Listed here are the maximum gap near the Fermi level, maximum atomic spin moment, change in volume per atom and substitution energy of 10 silver-doped crystals, as obtained from PBEsol calculations run in VASP 6.6.1.

| crystal | crystal structure | defect | max. gap near the Fermi level (eV) | max. spin moment of an atom (μB) | change in volume (%) | substitution energy (eV) |
|---|---|---|---|---|---|---|
| SiO2 | C2/c | Ag-doped, cell of 24 atoms | 3.975 | 0.29 | 0.1 | 12.016 |
| RbCdF3 | cubic perovskite | Ag-doped, cell of 35 atoms | 2.120 | 0.51 | -0.5 | 3.356 |
| Si3SnO8 | Pmmm | Ag-doped, cell of 36 atoms | 1.342 | 0.35 | 3.5 | 10.168 |
| MgZnO2 | Pmn2_1 | Ag-doped, +1% biaxial strain in the (001) plane, cell of 32 atoms | 1.255 | 0.30 | 1.6 | 3.907 |
| Cs2HgS2 | Pbam | Ag-doped, cell of 30 atoms | 2.030 | 0.20 | -0.7 | 1.315 |
| CsCdBr3 | P6_3/mmc | Ag-doped, cell of 30 atoms | 2.194 | 0.27 | -0.2 | 2.027 |
| MgO | rock salt | Ag-doped, cell of 32 atoms | 2.829 | 0.41 | 2.5 | 6.714 |
| Be3CdO4 | Pm | Ag-doped, cell of 32 atoms | 1.431 | 0.31 | -0.3 | 2.083 |
| Mg3MoN4 | Pmn2_1 | Ag-doped, cell of 32 atoms | 2.335 | 0.23 | 1.0 | 4.617 |
| Mg3Al2O6 | R3m | Ag-doped, cell of 44 atoms | 2.203 | 0.33 | 1.4 | 6.495 |

If one sorts the crystals by substitution energy, the change in volume per atom mostly increases along with it: a higher substitution energy tends to come with a larger change in volume per atom. The tendency does not hold for Ag-doped SiO2 and Ag-doped MgZnO2. With 12.016 eV against 3.907 eV, Ag-doped SiO2 has the higher substitution energy, but with 0.1 % against 1.6 %, its change in volume per atom is smaller. Of the crystals in the table, Ag-doped Si3SnO8 has the largest change in volume per atom (3.5 %) and Ag-doped Cs2HgS2 the smallest (-0.7 %). The mean change in volume per atom is -0.3 % for the 3 crystals that contain cadmium and 1.3 % for all others.

The defects are neutral, and their energies are for atoms exchanged with the pure elements.